# Table of minimum optical phonon frequency and transverse speed of sound for crystals that contain germanium

Using the unnamed code with PBEsol, we calculated the minimum optical phonon frequency and transverse speed of sound of 15 crystals that contain germanium. The table summarises these values.

```json
[
  {"crystal": "GaNi4Ge3", "structure": "Im-3m", "min. optical phonon at Γ (cm⁻¹)": 27, "transverse speed of sound (km/s)": 1.680},
  {"crystal": "Sc2Ge2Te4Se", "structure": "Cm", "min. optical phonon at Γ (cm⁻¹)": 41, "transverse speed of sound (km/s)": 2.264},
  {"crystal": "Mg2SiGeSe6", "structure": "R3", "min. optical phonon at Γ (cm⁻¹)": 88, "transverse speed of sound (km/s)": 2.360},
  {"crystal": "Cu2GeTeS2", "structure": "Imm2", "min. optical phonon at Γ (cm⁻¹)": 67, "transverse speed of sound (km/s)": 2.435},
  {"crystal": "Ge7Pb", "structure": "Pmm2", "min. optical phonon at Γ (cm⁻¹)": 39, "transverse speed of sound (km/s)": 2.450},
  {"crystal": "CoPtSiGe", "structure": "Pmn2_1", "min. optical phonon at Γ (cm⁻¹)": 80, "transverse speed of sound (km/s)": 2.875},
  {"crystal": "Ti3Ta3SiGe2", "structure": "P-62m", "min. optical phonon at Γ (cm⁻¹)": 92, "transverse speed of sound (km/s)": 3.038},
  {"crystal": "Zr3Ge3N8", "structure": "Imm2", "min. optical phonon at Γ (cm⁻¹)": 95, "transverse speed of sound (km/s)": 3.365},
  {"crystal": "TiMoGe2", "structure": "P4mm", "min. optical phonon at Γ (cm⁻¹)": 132, "transverse speed of sound (km/s)": 3.403},
  {"crystal": "Ti2TaGe6", "structure": "C222", "min. optical phonon at Γ (cm⁻¹)": 92, "transverse speed of sound (km/s)": 3.611},
  {"crystal": "Zn2SiGeP4", "structure": "I-4", "min. optical phonon at Γ (cm⁻¹)": 97, "transverse speed of sound (km/s)": 3.718},
  {"crystal": "SiGe", "structure": "R-3m", "min. optical phonon at Γ (cm⁻¹)": 81, "transverse speed of sound (km/s)": 3.780},
  {"crystal": "MgZnGe2O6", "structure": "R3", "min. optical phonon at Γ (cm⁻¹)": 131, "transverse speed of sound (km/s)": 3.803},
  {"crystal": "TaWSi2Ge2", "structure": "P4mm", "min. optical phonon at Γ (cm⁻¹)": 128, "transverse speed of sound (km/s)": 3.832},
  {"crystal": "Si14GeSn", "structure": "P-42m", "min. optical phonon at Γ (cm⁻¹)": 82, "transverse speed of sound (km/s)": 4.416}
]
```

Crystals with a higher transverse speed of sound mostly have a higher minimum optical phonon frequency as well, although this is a tendency rather than a strict rule. Compare Si14GeSn with TiMoGe2. Although the transverse speed of sound of Si14GeSn (4.416 km/s) is higher than that of TiMoGe2 (3.403 km/s), the minimum optical phonon frequency of Si14GeSn (82 cm⁻¹) is lower than that of TiMoGe2 (132 cm⁻¹). The transverse speed of sound of SiGe (3.780 km/s) is close to that of TaWSi2Ge2 (3.832 km/s). Their minimum optical phonon frequency, however, is quite different, 81 cm⁻¹ for SiGe and 128 cm⁻¹ for TaWSi2Ge2.